The density of states near the Fermi level, work function, surface energy and mean nearest-neighbour distance of 10 films with (0001) faces follow. They were calculated with VASP 6.6.1, using PBEsol.

| crystal | crystal structure | film | DOS within 0.2 eV of the Fermi level (states/eV per atom) | work function (eV) | surface energy (J/m²) | mean nearest-neighbour distance (Å) |
|---|---|---|---|---|---|---|
| Sb(0001) | R-3m | 14.7 Å | 0.122 | 4.3 | 0.29 | 2.924 |
| Au(0001) | P6_3/mmc | 12.0 Å | 0.319 | 5.4 | 0.94 | 2.866 |
| LiZn3(0001) | P6_3/mmc | 6.4 Å | 0.379 | 4.2 | 0.98 | 2.687 |
| MgCd3(0001) | P6_3/mmc | 7.5 Å | 0.472 | 4.1 | 0.58 | 3.061 |
| Al(0001) | P6_3/mmc | 16.4 Å | 0.472 | 4.1 | 1.00 | 2.834 |
| TaSiGe(0001) | P3_212 | 13.3 Å | 0.625 | 4.4 | 2.27 | 2.596 |
| GaFe3(0001) | P6_3/mmc | 6.2 Å | 1.048 | 5.0 | 2.20 | 2.478 |
| TiW2(0001) | CdI2 type | 11.0 Å | 1.141 | 4.1 | 4.03 | 2.602 |
| Ti(0001) | hcp | 9.2 Å | 1.667 | 4.5 | 2.15 | 2.704 |
| Ti3In(0001) | P6_3/mmc | 4.7 Å | 2.139 | 4.3 | 1.79 | 2.695 |

TiW2(0001) has the highest surface energy in the table, 4.03 J/m². Sb(0001) has the lowest surface energy, 0.29 J/m². In most cases a higher surface energy goes with a smaller mean nearest-neighbour distance. This is a tendency, not a law.

An exception: TiW2(0001) has a higher surface energy than GaFe3(0001) (4.03 J/m² against 2.20 J/m²). Its mean nearest-neighbour distance is larger all the same (2.602 Å against 2.478 Å). Split the table. The 3 crystals that contain titanium average 2.66 J/m² in surface energy. The others average 1.18 J/m².